## Results for crystals of space group R-3m: degree of spin polarisation near the Fermi level and maximum atomic spin moment

We calculated the degree of spin polarisation near the Fermi level and maximum atomic spin moment of 6 crystals of space group R-3m with PBEsol, using FLEUR MaX-R8.1. The results are collected in the table. The structures used here had been relaxed beforehand with PBE. We did not compute the mean atomic mass. It was obtained from the chemical formula.

| crystal | degree of spin polarisation (%) | mean atomic mass (u) | max. spin moment of an atom (μB) |
|---|---|---|---|
| GdYAs2 | 19.5 | 99 | 7.0 |
| CaSm | 81.4 | 95 | 5.9 |
| Fe4Pt | 52.9 | 84 | 2.7 |
| FePd | 69.1 | 81 | 3.0 |
| Fe4Pd | 64.0 | 66 | 2.7 |
| Fe4Ni | 61.8 | 56 | 2.6 |

The maximum atomic spin moment ranged from 2.6 μB for Fe4Ni to 7.0 μB for GdYAs2. As a tendency, a larger maximum atomic spin moment went with a higher mean atomic mass in this table. FePd and Fe4Pt went against the tendency. The maximum atomic spin moment was larger for FePd (3.0 μB) than for Fe4Pt (2.7 μB), while the mean atomic mass of FePd (81 u) was lower than that of Fe4Pt (84 u).